## Crystals that contain cobalt and their calculated density of states near the Fermi level, formation energy and maximum atomic spin moment

We used VASP 6.6.1 with r2SCAN to calculate the density of states near the Fermi level, formation energy and maximum atomic spin moment of 18 crystals that contain cobalt, and the table summarizes what came out.

```json
[
  {"crystal": "Ga4CoIr3 (Im-3m)", "DOS within 0.2 eV of the Fermi level (states/eV per atom)": 0.271, "formation energy (eV/atom)": -0.389, "max. spin moment of an atom (μB)": 1.2},
  {"crystal": "CoNiSn2 (Pmma)", "DOS within 0.2 eV of the Fermi level (states/eV per atom)": 0.591, "formation energy (eV/atom)": -0.072, "max. spin moment of an atom (μB)": 1.2},
  {"crystal": "Co3C (R-3c)", "DOS within 0.2 eV of the Fermi level (states/eV per atom)": 0.711, "formation energy (eV/atom)": 0.196, "max. spin moment of an atom (μB)": 1.3},
  {"crystal": "TiAl3Co3Mo (R-3m)", "DOS within 0.2 eV of the Fermi level (states/eV per atom)": 0.677, "formation energy (eV/atom)": -0.215, "max. spin moment of an atom (μB)": 1.6},
  {"crystal": "CoRu7 (P-6m2)", "DOS within 0.2 eV of the Fermi level (states/eV per atom)": 0.842, "formation energy (eV/atom)": 0.051, "max. spin moment of an atom (μB)": 1.8},
  {"crystal": "CoCu4 (R-3m)", "DOS within 0.2 eV of the Fermi level (states/eV per atom)": 0.417, "formation energy (eV/atom)": 0.049, "max. spin moment of an atom (μB)": 1.9},
  {"crystal": "Co6NiAg (P-6m2)", "DOS within 0.2 eV of the Fermi level (states/eV per atom)": 0.567, "formation energy (eV/atom)": 0.155, "max. spin moment of an atom (μB)": 1.9},
  {"crystal": "Co3Ni3Ru (R3m)", "DOS within 0.2 eV of the Fermi level (states/eV per atom)": 1.143, "formation energy (eV/atom)": 0.101, "max. spin moment of an atom (μB)": 2.0},
  {"crystal": "Co7Pt (Fm-3m)", "DOS within 0.2 eV of the Fermi level (states/eV per atom)": 0.820, "formation energy (eV/atom)": -0.037, "max. spin moment of an atom (μB)": 2.0},
  {"crystal": "AlCoRu (half-Heusler)", "DOS within 0.2 eV of the Fermi level (states/eV per atom)": 0.700, "formation energy (eV/atom)": 0.128, "max. spin moment of an atom (μB)": 2.0},
  {"crystal": "CoNi3 (P6_3/mmc)", "DOS within 0.2 eV of the Fermi level (states/eV per atom)": 1.266, "formation energy (eV/atom)": 0.015, "max. spin moment of an atom (μB)": 2.0},
  {"crystal": "CoNiPt2 (P3m1)", "DOS within 0.2 eV of the Fermi level (states/eV per atom)": 0.978, "formation energy (eV/atom)": -0.027, "max. spin moment of an atom (μB)": 2.1},
  {"crystal": "Sr2CoWO6 (Fm-3m)", "DOS within 0.2 eV of the Fermi level (states/eV per atom)": 0.454, "formation energy (eV/atom)": -2.622, "max. spin moment of an atom (μB)": 2.7},
  {"crystal": "Fe2Co2Pt (R3m)", "DOS within 0.2 eV of the Fermi level (states/eV per atom)": 0.798, "formation energy (eV/atom)": -0.011, "max. spin moment of an atom (μB)": 3.0},
  {"crystal": "MnCo (CsCl type)", "DOS within 0.2 eV of the Fermi level (states/eV per atom)": 0.770, "formation energy (eV/atom)": -0.147, "max. spin moment of an atom (μB)": 3.1},
  {"crystal": "FeCo2Pb (Heusler)", "DOS within 0.2 eV of the Fermi level (states/eV per atom)": 0.167, "formation energy (eV/atom)": 0.265, "max. spin moment of an atom (μB)": 3.2},
  {"crystal": "MnFe3Co2 (P-3m1)", "DOS within 0.2 eV of the Fermi level (states/eV per atom)": 0.672, "formation energy (eV/atom)": -0.063, "max. spin moment of an atom (μB)": 3.2},
  {"crystal": "FeCoNiPt (P4mm)", "DOS within 0.2 eV of the Fermi level (states/eV per atom)": 0.544, "formation energy (eV/atom)": -0.091, "max. spin moment of an atom (μB)": 3.2}
]
```

At one end of the range sits CoNi3, whose density of states near the Fermi level is 1.266 states/eV per atom, and at the other end sits FeCo2Pb, with 0.167 states/eV per atom. The density of states near the Fermi level does not follow the formation energy in any evident way here. Averaged over the 3 crystals that contain ruthenium, the density of states near the Fermi level is 0.895 states/eV per atom, whereas the remaining crystals average 0.647 states/eV per atom.